Using VASP at the PBE level, I obtained the static permittivity and lattice parameter a of 13 crystals of space group P3m1 that contain carbon, as listed below.

```
crystal,static relative permittivity,a (Å)
TiSiC2,19.5,3.212
HfSiC2,17.7,3.319
CaBe2CS,14.6,3.432
TiSi5C6,13.4,3.124
SiSnC2,12.3,3.350
Si2SnC3,11.6,3.256
Si3SnC4,11.4,3.219
Si4SnC5,11.2,3.193
Si5SnC6,11.1,3.179
Si7SnC8,11.0,3.156
GeSiC2,10.8,3.174
Si7GeC8,10.6,3.114
Si5GeC6,10.6,3.123
```

In most cases, the crystal with the larger lattice parameter a also has the higher static permittivity. I note an exception in SiSnC2 and TiSiC2: SiSnC2 has the larger lattice parameter a (3.350 Å, against 3.212 Å for TiSiC2), while its static permittivity of 12.3 is lower than the 19.5 of TiSiC2. The lattice parameter a is nearly the same for TiSiC2 and Si3SnC4 (3.212 Å and 3.219 Å), yet their static permittivities differ clearly: 19.5 and 11.4.